Using GPAW and r2SCAN, the density, band gap, formation energy and mean nearest-neighbour distance were calculated for 9 crystals of space group P-43m, as listed in the table below.

```json
[
  {"crystal": "Cu3SbS4", "density (g/cm³)": 4.2, "band gap (eV)": 0.00, "formation energy (eV/atom)": -0.327, "mean nearest-neighbour distance (Å)": 2.3951},
  {"crystal": "ScB3N4", "density (g/cm³)": 3.6, "band gap (eV)": 3.36, "formation energy (eV/atom)": -0.734, "mean nearest-neighbour distance (Å)": 1.6919},
  {"crystal": "InB3N4", "density (g/cm³)": 5.3, "band gap (eV)": 3.89, "formation energy (eV/atom)": -0.269, "mean nearest-neighbour distance (Å)": 1.7083},
  {"crystal": "CsK3Na4Se4", "density (g/cm³)": 2.7, "band gap (eV)": 2.27, "formation energy (eV/atom)": -1.180, "mean nearest-neighbour distance (Å)": 3.1736},
  {"crystal": "Sr4Cl5F3", "density (g/cm³)": 3.3, "band gap (eV)": 5.80, "formation energy (eV/atom)": -3.196, "mean nearest-neighbour distance (Å)": 2.8485},
  {"crystal": "Mg4Cl5F3", "density (g/cm³)": 2.7, "band gap (eV)": 4.30, "formation energy (eV/atom)": -2.307, "mean nearest-neighbour distance (Å)": 2.5296},
  {"crystal": "Ca4Cl5F3", "density (g/cm³)": 2.6, "band gap (eV)": 5.75, "formation energy (eV/atom)": -3.079, "mean nearest-neighbour distance (Å)": 2.7152},
  {"crystal": "Ga4C", "density (g/cm³)": 6.0, "band gap (eV)": 0.00, "formation energy (eV/atom)": 0.539, "mean nearest-neighbour distance (Å)": 2.0581},
  {"crystal": "Ta3SiC4", "density (g/cm³)": 9.8, "band gap (eV)": 0.00, "formation energy (eV/atom)": 0.001, "mean nearest-neighbour distance (Å)": 1.9851}
]
```

Looking at the mean nearest-neighbour distance, ScB3N4 is at the low end of the table with 1.6919 Å and CsK3Na4Se4 at the high end with 3.1736 Å. A higher density tends to come with a smaller mean nearest-neighbour distance in this table. Ga4C and ScB3N4 go against this: Ga4C has a density of 6.0 g/cm³ and ScB3N4 one of 3.6 g/cm³, but the mean nearest-neighbour distance is 2.0581 Å for Ga4C and 1.6919 Å for ScB3N4, so that of Ga4C is larger. In the series Mg4Cl5F3 2.5296 Å, Ca4Cl5F3 2.7152 Å, Sr4Cl5F3 2.8485 Å, only one element changes, moving down its group, and the mean nearest-neighbour distance goes up at every step.